Computed values of work function and density of states near the Fermi level for films with (001) faces

Listed here are 20 films with (001) faces together with their work function and density of states near the Fermi level, each value having been calculated at the LDA level in VASP 6.6.1. The underlying structures are those obtained from an earlier relaxation with PBEsol.

```
crystal        crystal structure                    film  work function (eV)  DOS within 0.2 eV of the Fermi level (states/eV per atom)
Rh(001)                        –  9 Å, Rh at the surface                 5.5                                                      1.523
Fe4Co(001)                I4/mmm                  14.1 Å                 4.3                                                      1.192
CaSi(001)                   Cmcm                   5.8 Å                 3.7                                                      1.095
V(001)                       bcc                   8.9 Å                 4.0                                                      1.069
TaW2(001)                   Fmmm                   6.7 Å                 5.1                                                      0.942
CoB(001)                    Pnma                   5.8 Å                 5.4                                                      0.884
TiSi(001)                   Pnma                   9.9 Å                 4.3                                                      0.860
WMo2(001)                 I4/mmm                  14.1 Å                 4.2                                                      0.806
MnSi(001)                  P2_13                   8.9 Å                 4.6                                                      0.740
Pd4Se(001)               P-42_1c                   8.5 Å                 5.1                                                      0.727
Al2CoNi(001)                P2_1                  13.7 Å                 4.7                                                      0.696
AlCo(001)                  P2_13                   4.5 Å                 4.3                                                      0.686
PdSe2(001)                  Pa-3                  15.8 Å                 5.1                                                      0.572
CoNiSi2(001)                P2_1                  13.3 Å                 5.0                                                      0.478
PdSi(001)                   Pnma                   6.1 Å                 4.8                                                      0.460
Ni3IrSi4(001)                  –  9 Å, Ir at the surface                 5.1                                                      0.428
Al2Cu(001)                  P2/m                   6.5 Å                 4.5                                                      0.400
NaHg(001)                   Cmcm                  10.3 Å                 3.0                                                      0.354
Al2Cu3(001)                 C2/m                  10.3 Å                 4.7                                                      0.317
Ag(001)                      fcc                   8.1 Å                 4.6                                                      0.289
```

In these data the density of states near the Fermi level shows no consistent dependence on the work function. The extremes of the density of states near the Fermi level in this set are Rh(001), at 1.523 states/eV per atom, and Ag(001), at 0.289 states/eV per atom, the former being the highest and the latter the lowest. For Rh(001) the work function is 5.5 eV and for CoB(001) it is 5.4 eV, nearly the same value, but the density of states near the Fermi level is 1.523 states/eV per atom for the former and 0.884 states/eV per atom for the latter.